For 7 films with (100) faces that contain oxygen, the mean nearest-neighbour distance, electron affinity, band gap and surface energy were computed with VASP 6.6.1 using r2SCAN. The values are collected in the table below.

```
crystal,crystal structure,film,mean nearest-neighbour distance (Å),electron affinity (eV),band gap (eV),surface energy (J/m²)
BeO(100),P4_2/mnm,11.5 Å,1.579,0.68,6.49,1.0
MgSb2O6(100),P4_2/mnm,4.7 Å,1.930,6.16,2.28,1.5
HfNbNO3(100),P2_1,9.9 Å,1.975,4.36,2.92,1.5
ZrO2(100),P4_2/nmc,3.6 Å,1.992,2.38,4.04,1.0
HfSnO4(100),Cmmm,10.1 Å,2.016,5.87,1.66,1.3
Sr2ZrTiO6(100),I4/m,11.2 Å,2.054,2.92,3.43,1.2
YOF(100),P4/nmm,9.5 Å,2.241,0.87,4.20,1.2
```

At the upper end of the band gap values stands BeO(100) with 6.49 eV. The lower end is held by HfSnO4(100), with 1.66 eV. Broadly speaking, electron affinity and band gap move in opposite directions: the crystals whose electron affinity is larger mostly show a smaller band gap. A comparison of MgSb2O6(100) with HfSnO4(100) runs the other way. With 6.16 eV against 5.87 eV, the electron affinity of MgSb2O6(100) is larger, while its band gap, 2.28 eV against 1.66 eV, is larger.